Listed here are 13 crystals that contain nickel with their quasiparticle mass enhancement, maximum instantaneous d-shell moment, Sommerfeld coefficient and maximum lasting d-shell moment, as calculated with PBEsol+DMFT in w2dynamics 1.1.5 on the bands of Quantum ESPRESSO 7.5. Before these calculations I relaxed the crystal structures with a different method, PBEsol. The DMFT results are for the paramagnetic state at 600 K.

```
crystal    structure  mass enhancement  max. instantaneous moment of a d shell (μB)  Sommerfeld coefficient γ (mJ/(K²·mol of atoms))  max. lasting moment of a d shell (μB)
Co7Ni          Fm-3m             2.171                                         1.60                                             13.7                                  0.732
SrTiNiAs2      I-4m2             1.300                                         1.62                                              0.3                                  0.071
In4Ni         I4_1/a             1.079                                         0.96                                              1.1                                  0.046
NiCu         WC type             2.011                                         1.00                                              3.8                                  0.264
NiSe2           Pa-3             1.318                                         1.07                                              2.1                                  0.185
Ni2Pt12Ru       I4/m             1.260                                         1.64                                              4.9                                  0.380
Ni5Cu3          R-3m             2.133                                         1.02                                              7.7                                  0.321
Co5Ni4        I4/mmm             2.426                                         1.65                                             21.8                                  0.944
Co3Ni2Cu3       P2/m             3.069                                         1.71                                             18.4                                  1.230
InNi3N         Pm-3m             1.304                                         1.01                                              0.8                                  0.013
CoNi4           C2/m             2.437                                         1.71                                             21.4                                  1.141
CoNi            R-3m             2.249                                         1.63                                             15.7                                  0.868
BaNiSe3     P6_3/mmc             1.135                                         0.98                                              2.0                                  0.138
```

Taking only the 5 crystals that contain cobalt, I get a mean maximum instantaneous d-shell moment of 1.66 μB. For the rest the mean is 1.16 μB. A larger maximum lasting d-shell moment mostly goes with a larger maximum instantaneous d-shell moment in this table. The maximum instantaneous d-shell moment of NiCu is smaller than that of SrTiNiAs2 (1.00 μB against 1.62 μB), even though NiCu has the larger maximum lasting d-shell moment (0.264 μB against 0.071 μB).